**Table of density, band gap and density of states near the Fermi level: crystals of three elements**

The table below lists the density, band gap and density of states near the Fermi level of 15 crystals of three elements. I calculated all values with PBE+D3(BJ) in Quantum ESPRESSO.

```
crystal   structure  density (g/cm³)  band gap (eV)  DOS within 0.2 eV of the Fermi level (states/eV per atom)
Hg6BiP        P-6m2           12.559          0.000                                                        0.5
In2AuBi2       I4mm           10.872          0.000                                                        0.5
In2CuBi2       I4mm            9.607          0.000                                                        0.5
ZnTe3N         C2/m            6.528          0.000                                                        0.5
Ga2Te2Se       R-3m            6.520          0.000                                                        0.4
GeSn2Pb        Pmm2            6.332          0.000                                                        0.2
CuSnO2       P4/nmm            6.159          0.000                                                        0.4
SiPbAs2        P3m1            5.649          0.000                                                        0.1
CuSbSe2        Immm            5.316          0.000                                                        0.2
Al2Te2Se       R-3m            5.246          0.000                                                        0.3
HgPbF6       P4/mmm            5.060          0.000                                                        0.1
BaAlGe        P-6m2            4.735          0.000                                                        0.5
HgGeF6       P4/mmm            4.183          0.000                                                        0.1
AlB3As4        Pmm2            3.909          0.000                                                        0.1
CaAl2Ge2      P-3m1            3.777          0.000                                                        0.1
```

The density is highest for Hg6BiP, with 12.559 g/cm³, and lowest for CaAl2Ge2, with 3.777 g/cm³. Crystals with a higher density of states near the Fermi level mostly have a higher density as well. Not every pair follows this. For BaAlGe the density of states near the Fermi level is 0.5 states/eV per atom and for GeSn2Pb it is 0.2 states/eV per atom, so BaAlGe has the higher density of states near the Fermi level, yet the density of BaAlGe, 4.735 g/cm³, is lower than that of GeSn2Pb, 6.332 g/cm³. Averaged over the 3 crystals that contain bismuth, the density is 11.013 g/cm³. The remaining crystals average 5.284 g/cm³.